For 7 crystals of space group C2/m that contain sulfur, the density and volume per atom listed here come from calculations with PBE, carried out in the unnamed code. The mean atomic mass shown alongside follows from the formula alone and is not a calculated result.

\begin{tabular}{lrrr}
\hline
crystal & mean atomic mass (u) & density (g/cm³) & volume per atom (Å³) \\
\hline
S & 32.06 & 2.620 & 20.317 \\
Ca4VPS8 & 35.62 & 2.739 & 21.600 \\
Ca4NbSbS8 & 45.10 & 3.011 & 24.877 \\
Ca4TaPS8 & 44.91 & 3.255 & 22.910 \\
CaMn5S6 & 42.26 & 3.873 & 18.119 \\
Cr3S4 & 40.60 & 3.997 & 16.869 \\
Pb5Se3S2 & 133.70 & 7.697 & 28.846 \\
\hline
\end{tabular}

The largest volume per atom in the table belongs to Pb5Se3S2, at 28.846 Å³, while Cr3S4 sits at the other end with 16.869 Å³. In most cases, the crystals with the higher mean atomic mass are also the ones with the larger volume per atom. The trend does not always hold. CaMn5S6 has a higher mean atomic mass than Ca4VPS8 (42.26 u against 35.62 u), yet its volume per atom is smaller: 18.119 Å³ compared with 21.600 Å³.